## Results for crystals of three elements: effective hole mass, effective electron mass and band gap

Below are the calculated effective hole mass, effective electron mass and band gap of 8 crystals of three elements. The calculations used PBE+D3 as implemented in CP2K 2026.2. The crystal structures used here had been relaxed beforehand with PBE+D3(BJ). The mean atomic mass depends only on the formula of a crystal and is therefore not part of the calculated results.

| crystal | hole mass (mₑ) | electron mass (mₑ) | band gap (eV) | mean atomic mass (u) |
|---|---|---|---|---|
| CdPb3O4 (P4mm) | 0.9 | 0.48 | 1.33 | 99.8 |
| Ag2SO4 (Fddd) | 1.2 | 0.46 | 1.18 | 44.5 |
| ZnSnO2 (P4mm) | 0.9 | 0.43 | 0.72 | 54.0 |
| Sn3Se5S (P3m1) | 0.5 | 0.27 | 0.42 | 87.0 |
| Rb5PBr2 (P4/mmm) | 1.9 | 0.25 | 0.46 | 77.3 |
| Ga3InSe4 (Cm) | 0.2 | 0.09 | 0.53 | 80.0 |
| GaInSe2 (R3m) | 0.1 | 0.07 | 0.32 | 85.6 |
| GaIn3Se4 (Pm) | 0.1 | 0.07 | 0.33 | 91.3 |

The 4 crystals that contain selenium have a mean effective hole mass of 0.2 mₑ, compared with 1.2 mₑ for the others. As a rule, though not without exceptions, the effective electron mass is larger for crystals whose effective hole mass is larger. A departure from this pattern is seen for Rb5PBr2 and CdPb3O4. Their effective hole masses are 1.9 mₑ and 0.9 mₑ, so Rb5PBr2 has the larger effective hole mass, but the effective electron masses are 0.25 mₑ and 0.48 mₑ, so the effective electron mass of Rb5PBr2 is smaller.